### Poisson's ratio and shear modulus for a set of crystals of space group Pm-3m that contain bromine

The table lists the Poisson's ratio and shear modulus of 16 crystals of space group Pm-3m that contain bromine, calculated with PBEsol in Quantum ESPRESSO.

```
crystal   Poisson's ratio  shear modulus (GPa)
RbAg3Br4           0.3693                   10
Li4BrCl3           0.2270                   22
Na3LiBr4           0.2582                   13
Rb3AgBr4           0.3133                    8
Rb4Br3Cl           0.2851                    7
NaLi3Br4           0.2428                   16
CsLi3Br4           0.2938                    9
Cs4IBr3            0.3003                    5
Rb4Br3F            0.2813                    8
Cs3LiBr4           0.3055                    6
KNa3Br4            0.2705                   11
RbNa3Br4           0.2781                   10
Na4I3Br            0.2716                   10
Cs3RbBr4           0.3005                    6
Cs4I3Br            0.3028                    5
Rb4BrCl3           0.2835                    8
```

The data show a general trend of shear modulus falling with increasing Poisson's ratio. For RbAg3Br4 and Rb4Br3Cl the trend does not hold: RbAg3Br4 has the higher Poisson's ratio (0.3693, 0.2851 for Rb4Br3Cl), and its shear modulus of 10 GPa is higher than the 7 GPa of Rb4Br3Cl.